## Density and density of states near the Fermi level of crystals that contain palladium

The rows hold 10 crystals that contain palladium. Their density and density of states near the Fermi level are calculated values, obtained with MS2 in VASP 6.6.1. The mean atomic mass was not computed. It is read off the chemical formula.

| crystal | mean atomic mass (u) | density (g/cm³) | DOS within 0.2 eV of the Fermi level (states/eV per atom) |
|---|---|---|---|
| SrGa2Pd2 (I4/mmm) | 88.0 | 7.3 | 0.518 |
| FePd (CsCl type) | 81.1 | 9.8 | 0.965 |
| MgPd (CsCl type) | 65.4 | 7.0 | 0.438 |
| PdTe2 (CdI2 type) | 120.5 | 8.4 | 0.465 |
| PdBi (NiAs type) | 157.7 | 11.9 | 0.465 |
| Ti2TaPdSi4 (Pmmm) | 61.9 | 7.1 | 0.685 |
| FePd (P4/mmm) | 81.1 | 10.1 | 0.605 |
| Hf3Pd5 (P4/mmm) | 133.4 | 13.2 | 0.481 |
| Pd2SiGe (P4mm) | 78.4 | 8.9 | 0.247 |
| PdPt (R-3m) | 150.8 | 17.1 | 1.673 |

PdPt has the highest density in the table, 17.1 g/cm³. MgPd has the lowest density, 7.0 g/cm³. Crystals with a higher mean atomic mass tend to have a higher density.

One exception is PdTe2. Its mean atomic mass is higher than that of FePd (P4/mmm), 120.5 u against 81.1 u. Yet its density is lower, 8.4 g/cm³ against 10.1 g/cm³. Volume per atom decides this case. It is 23.77 Å³ for PdTe2 and 13.36 Å³ for FePd (P4/mmm). Density is mean atomic mass over that volume, so PdTe2 is less dense despite its heavier atoms.